Table entries give the Fermi velocity and mean nearest-neighbour distance for 10 crystals that contain silver. These values come from PBEsol calculations carried out in SIESTA 5.4.2.

| crystal | structure | mean Fermi velocity (×10⁵ m/s) | mean nearest-neighbour distance (Å) |
|---|---|---|---|
| AgHg | CsCl type | 14.27 | 2.879 |
| AgAu | R-3m | 13.82 | 2.881 |
| Al3Ag | Cu3Au type | 12.94 | 2.851 |
| In2Ag | antifluorite | 12.70 | 2.851 |
| LiAg2Sn | Heusler | 12.20 | 2.845 |
| LiAlAg2 | Heusler | 12.19 | 2.716 |
| AlAg | Fd-3m | 9.34 | 2.799 |
| AgW3 | R-3m | 4.82 | 2.664 |
| AgRu | WC type | 3.33 | 2.705 |
| AgF | rock salt | 2.13 | 2.446 |

- A larger mean nearest-neighbour distance usually goes together with a higher Fermi velocity in this table.
- The tendency does not hold for AgAu and AgHg. Of the two, AgAu has the larger mean nearest-neighbour distance, at 2.881 Å compared with 2.879 Å. Its Fermi velocity, however, is lower: 13.82 ×10⁵ m/s compared with 14.27 ×10⁵ m/s.
- With mean nearest-neighbour distances of 2.716 Å and 2.705 Å, LiAlAg2 and AgRu are close in mean nearest-neighbour distance. In Fermi velocity they are far apart, at 12.19 ×10⁵ m/s and 3.33 ×10⁵ m/s.
- The mean nearest-neighbour distance ranges from 2.446 Å for AgF to 2.881 Å for AgAu.